**The effective hole mass, minimum direct gap and effective electron mass of crystals of three elements**

Using PBE in GPAW, I worked out the effective hole mass, minimum direct gap and effective electron mass for 8 crystals of three elements, and these calculated values make up the table below. The crystal structures had already been relaxed with PBEsol before these calculations were done.

```
crystal   structure  hole mass (mₑ)  minimum direct gap (eV)  electron mass (mₑ)
LiCuI2       Pmn2_1            0.70                      2.1               0.253
ZnCd6S7          Cm            0.31                      1.2               0.132
NaAgCl2      P4/mmm            0.67                      3.4               0.306
NaBiTe2         R3m            0.29                      1.2               0.374
BeHgS2        P-4m2            0.32                      1.2               0.169
Sc5AlN6       P-6m2            0.37                      1.5               0.448
MgZn2Se3       Imm2            0.32                      1.7               0.133
NaH2N          Fddd            2.25                      2.0               0.439
```

The 3 crystals that contain sodium have a mean minimum direct gap of 2.2 eV, whereas the others have a mean of 1.5 eV. On the whole, crystals with a larger effective hole mass also have a larger minimum direct gap, although the pattern is not perfect. NaH2N and NaAgCl2 are a case where the tendency fails, since NaH2N has the larger effective hole mass (2.25 mₑ compared with 0.67 mₑ) but a minimum direct gap that is smaller (2.0 eV compared with 3.4 eV).